We look at 8 crystals of three elements. The table gives their volume per atom and maximum zone-centre phonon frequency without LO shift. The values were calculated in SevenNet with SevenNet-0.

| crystal | structure | volume per atom (Å³) | max. phonon at Γ, no LO shift (cm⁻¹) |
|---|---|---|---|
| ZrSiSe4 | I4_1/amd | 25.7 | 455.0 |
| LaFeSi | P4/nmm | 20.1 | 389.0 |
| Li4BrCl3 | P4/mmm | 18.2 | 332.9 |
| Co4NiSi10 | R-3m | 12.9 | 389.1 |
| TaRuO4 | Pmn2_1 | 11.5 | 699.7 |
| ZrMoN2 | P4/nmm | 11.2 | 479.4 |
| HfRuN2 | P-6m2 | 11.1 | 587.7 |
| Ti5Cr2N7 | C2/m | 9.4 | 634.8 |

Sort the crystals by maximum zone-centre phonon frequency without LO shift. The volume per atom then mostly falls. So a higher maximum zone-centre phonon frequency without LO shift tends to mean a smaller volume per atom. Compare ZrSiSe4 and Li4BrCl3. The maximum zone-centre phonon frequency without LO shift is higher for ZrSiSe4, 455.0 cm⁻¹ against 332.9 cm⁻¹. Still, the volume per atom of ZrSiSe4 is larger, 25.7 Å³ against 18.2 Å³. The mean maximum zone-centre phonon frequency without LO shift is 411.0 cm⁻¹ for the 3 crystals that contain silicon. For the others it is 546.9 cm⁻¹.